Using MACE and MACE-MPA-0+D3(BJ), we calculated the volume per atom, elastic constant C11 and Young's modulus of 9 crystals that contain oxygen, and the table that follows lists them for each crystal.

```
crystal	structure	volume per atom (Å³)	C11 (GPa)	Young's modulus (GPa)
Ba2InSbO6	P4/mmm	14.717	246.73	189
GaInO3	R-3	11.339	302.16	197
ScZnInO4	R3m	12.831	225.09	132
AlGaIn2O6	P-6m2	11.424	262.93	206
SiO2	P3_221	12.645	81.92	93
BaTi2PbO6	Fm-3m	12.598	293.44	254
La2ZnO4	I4/mmm	13.729	237.39	159
Zn3CdO4	R3m	13.148	170.14	84
Cd2SiSnO6	R3	11.854	285.88	129
```

Of all the crystals here, BaTi2PbO6 has the highest Young's modulus (254 GPa), while Zn3CdO4 has the lowest (84 GPa). If you plot the Young's modulus against the elastic constant C11, most points follow a rising trend, so a higher elastic constant C11 usually means a higher Young's modulus. Not every pair follows the trend. Compare Cd2SiSnO6 and Ba2InSbO6: the elastic constant C11 is 285.88 GPa for Cd2SiSnO6 and 246.73 GPa for Ba2InSbO6, while the Young's modulus is 129 GPa and 189 GPa, so here the Young's modulus is lower for the crystal whose elastic constant C11 is higher. If we split the table into the 3 crystals that contain zinc and the remaining ones, the mean Young's modulus is 125 GPa for the first group and 178 GPa for the second.